I computed the change in volume per atom and distance to the site's neighbours for 11 point defects in crystals that contain selenium with PET-OMat-S+D3(BJ), using UPET, and collect the results in the following table.

| crystal | crystal structure | defect | change in volume (%) | mean distance to neighbours (Å) |
|---|---|---|---|---|
| MoSeS | P-3m1 | 25% Sb | 2.109 | 2.85 |
| Bi2SeO2 | I4/mmm | N-doped, cell of 25 atoms | 0.595 | 2.26 |
| Ga4Te2SeS | P3m1 | 6.25% Hg | 0.298 | 2.64 |
| Hf2Se3S | P3m1 | As-doped, cell of 24 atoms | −0.011 | 2.64 |
| NbSeSBr2 | C2/m | P-doped, cell of 30 atoms | −0.351 | 2.20 |
| ZrHf2Se4S2 | P3m1 | 12.5% Cl | −0.400 | 2.66 |
| SrSe | rock salt | S-doped, cell of 32 atoms | −0.634 | 3.05 |
| ScSbTeSe2 | R3m | As-doped, cell of 35 atoms | −1.425 | 2.61 |
| GaIn3Se4 | P3m1 | 16.7% Si | −1.979 | 2.48 |
| Cd4Se3S | R3m | 25% Au | −3.199 | 2.54 |
| BiSbTe2Se | Pm | 12.5% P | −3.427 | 2.70 |

No clear tendency links the change in volume per atom to the distance to the site's neighbours among these crystals. The distance to the site's neighbours is largest for S-doped SrSe, with 3.05 Å, and smallest for P-doped NbSeSBr2, with 2.20 Å.